## Work function, band gap and mean nearest-neighbour distance of films with (001) faces that contain oxygen

For 7 films with (001) faces that contain oxygen, the work function, band gap and mean nearest-neighbour distance given below were obtained from PBEsol calculations carried out in SIESTA 5.4.2.

```
crystal       crystal structure                     film  work function (eV)  band gap (eV)  mean nearest-neighbour distance (Å)
MoO2(001)              P4_2/mnm                    6.4 Å                 4.5           0.00                                1.869
RuO2(001)                rutile                    4.6 Å                 4.4           0.00                                1.870
Fe2NiO3(001)                  –  13 Å, Fe at the surface                 3.8           0.00                                2.058
Sr2CrO4(001)             I4/mmm                   12.7 Å                 2.2           0.00                                2.090
Sr2CuO4(001)             I4/mmm                   12.2 Å                 3.6           0.00                                2.093
Sr2CuO3(001)               Immm                   12.5 Å                 1.8           0.00                                2.132
Ba2MoO4(001)             I4/mmm                    6.7 Å                 0.6           0.00                                2.247
```

Mean nearest-neighbour distance and work function are negatively correlated in this set: crystals whose mean nearest-neighbour distance is larger mostly have a smaller work function. Compared with Sr2CrO4(001), Sr2CuO4(001) combines a larger mean nearest-neighbour distance (2.093 Å versus 2.090 Å) with a larger work function (3.6 eV versus 2.2 eV), contrary to the tendency stated above. Among these crystals, Ba2MoO4(001) has the largest mean nearest-neighbour distance (2.247 Å) and MoO2(001) the smallest mean nearest-neighbour distance (1.869 Å).